The table lists the maximum atomic spin moment and substitution energy of 16 iron-doped crystals, as calculated at the PBEsol level with the unnamed plane-wave code.

| crystal | crystal structure | defect | max. spin moment of an atom (μB) | substitution energy (eV) |
|---|---|---|---|---|
| MgTe | wurtzite | Fe-doped, cell of 48 atoms | 3.3 | 2.83 |
| W | bcc | Fe-doped, cell of 32 atoms | 2.2 | 0.78 |
| Mn4Al11 | P-1 | Fe-doped, cell of 30 atoms | 2.2 | 0.83 |
| Bi2SeO2 | I4/mmm | Fe-doped, cell of 25 atoms | 3.6 | 1.53 |
| ZnCu7 | P2/m | Fe-doped, cell of 32 atoms | 2.3 | 0.68 |
| GeO2 | P4_12_12 | Fe-doped, cell of 24 atoms | 2.8 | 2.59 |
| WSi2 | I4/mmm | Fe-doped, cell of 27 atoms | 1.4 | 1.02 |
| Cu3AuSn4 | P-3m1 | Fe-doped, cell of 32 atoms | 1.4 | 0.51 |
| ThReB4 | Cmmm | Fe-doped, cell of 24 atoms | 0.0 | 0.17 |
| In2Si2O7 | C2/m | Fe-doped, cell of 44 atoms | 2.8 | 6.20 |
| TaW5Mo2 | Pm | Fe-doped, cell of 32 atoms | 2.2 | 0.88 |
| CrBO3 | R-3c | Fe-doped, cell of 40 atoms | 2.4 | 2.32 |
| Ta2O5 | Cmmm | Fe-doped, cell of 28 atoms | 2.0 | 7.93 |
| LiO | P6_3/mmc | Fe-doped, cell of 72 atoms | 2.7 | 2.97 |
| HfO2 | P4_2/nmc | Fe-doped, cell of 48 atoms | 3.0 | 8.09 |
| Ru | hcp | Fe-doped, cell of 36 atoms | 1.2 | 0.23 |

Where the substitution energy is higher, the maximum atomic spin moment is mostly larger too. Fe-doped Ta2O5 goes against this: its substitution energy is higher than that of Fe-doped Bi2SeO2 (7.93 eV against 1.53 eV), yet its maximum atomic spin moment is smaller (2.0 μB against 3.6 μB). A further exception is observed for Fe-doped WSi2 and Fe-doped ZnCu7: the substitution energy of Fe-doped WSi2 is higher (1.02 eV against 0.68 eV), but its maximum atomic spin moment is smaller than that of Fe-doped ZnCu7 (1.4 μB against 2.3 μB). The extremes of the substitution energy are given by Fe-doped HfO2 with 8.09 eV at the upper end and by Fe-doped ThReB4 with 0.17 eV at the lower end. Only neutral defects are treated here, and the pure elements serve as the reservoir for exchanged atoms in the energies.